Table of density, mean nearest-neighbour distance and formation energy: crystals of space group Pmm2

We calculated density, mean nearest-neighbour distance and formation energy for 15 crystals of space group Pmm2 with PBE, running VASP. The values follow. With PBE, volumes usually come out slightly too large and densities slightly too low.

| crystal | density (g/cm³) | mean nearest-neighbour distance (Å) | formation energy (eV/atom) |
|---|---|---|---|
| LiAgGeO3 | 4.6 | 1.8698 | −1.32 |
| CsScTeSe | 3.6 | 2.8855 | −1.21 |
| AuSn2BiO6 | 8.5 | 2.0983 | −1.03 |
| Al4AsN3 | 3.6 | 1.9866 | −0.92 |
| SrHgPI | 5.2 | 2.8610 | −0.75 |
| ZrNbSiGe | 6.7 | 2.6755 | −0.40 |
| NaScBi2As2 | 6.7 | 2.9100 | −0.39 |
| CdCuSeS | 5.1 | 2.3896 | −0.32 |
| AlCu6Sn | 8.0 | 2.6009 | −0.08 |
| Ta2V3Mo3 | 10.7 | 2.6555 | −0.06 |
| RuW2MoC4 | 12.3 | 2.1818 | −0.01 |
| ZrVCu6 | 8.0 | 2.5583 | 0.01 |
| FeCo7 | 8.9 | 2.4808 | 0.02 |
| Cu3Ag3Bi2 | 10.1 | 2.7399 | 0.15 |
| TaVSnC | 8.6 | 2.1862 | 0.74 |

As a rule, though not in every case, the crystals with a higher formation energy also have a higher density. The tendency fails for CdCuSeS and AuSn2BiO6: formation energy −0.32 eV/atom against −1.03 eV/atom, density 5.1 g/cm³ against 8.5 g/cm³. The crystal with the higher formation energy, CdCuSeS, has the lower density. Mean formation energy: 0.23 eV/atom for the 3 crystals that contain vanadium, −0.52 eV/atom for the others.